## Computed effective hole mass and band gap across crystals that contain tantalum

Below are the effective hole mass and band gap of 10 crystals that contain tantalum. All values come from PBE calculations run in VASP 6.6.1.

| crystal | hole mass (mₑ) | band gap (eV) |
|---|---|---|
| TaNbN2 (Pc) | 0.2 | 0.48 |
| TaSi2AsO8 (I-4m2) | 0.6 | 2.23 |
| ScTaSn2O6 (Amm2) | 0.6 | 2.34 |
| TaHO3 (R3c) | 0.8 | 2.50 |
| TaNbAg2O6 (C2) | 1.4 | 1.52 |
| ZrTa2GeO8 (P-4m2) | 1.5 | 0.64 |
| RbLiTa2O6 (R3m) | 1.6 | 2.72 |
| TaAlO4 (I4_1md) | 1.9 | 2.62 |
| ScTaO4 (I4_1md) | 2.3 | 3.17 |
| YTaSiGeO8 (I-4m2) | 2.6 | 3.36 |

Crystals with a larger effective hole mass mostly have a larger band gap as well, though not in every case. Against this trend, ZrTa2GeO8 has a larger effective hole mass than ScTaSn2O6 (1.5 mₑ and 0.6 mₑ), but its band gap of 0.64 eV is smaller than the 2.34 eV of ScTaSn2O6. For effective hole mass, the range runs from 0.2 mₑ for TaNbN2 up to 2.6 mₑ for YTaSiGeO8.

Calculations of this kind do not show whether all of these crystals can be made, and some exist only on paper.